Calculations with PBEsol in VASP 6.6.1 provide the product of resistivity and mean free path and Debye temperature of the 9 crystals that contain tantalum shown in the table below.

```
crystal	structure	resistivity × mean free path (×10⁻¹⁶ Ω m²)	elastic Debye temperature (K)
TiTaMoP3	P3m1	30.3	513.2
ZrTaSi	Ima2	14.0	444.1
HfTaSi	Ima2	13.8	400.7
Ta2NbCN2	P-6m2	13.7	618.9
TaNi2Si2	I4/mmm	13.4	428.1
TaAl3	P4/mmm	11.3	337.7
Ta2Be	I4/mcm	10.4	385.8
TiTaW2	Pmmm	5.0	280.1
Ta3W	Fm-3m	4.9	270.5
```

The Debye temperature ranges from 270.5 K for Ta3W to 618.9 K for Ta2NbCN2. The table shows a broad tendency for the product of resistivity and mean free path to follow the Debye temperature: where the Debye temperature is higher, the product of resistivity and mean free path is usually larger too. One departure concerns Ta2NbCN2 and ZrTaSi. With a Debye temperature of 618.9 K, Ta2NbCN2 exceeds ZrTaSi (444.1 K), while its product of resistivity and mean free path, at 13.7 ×10⁻¹⁶ Ω m², is smaller than that of ZrTaSi, at 14.0 ×10⁻¹⁶ Ω m².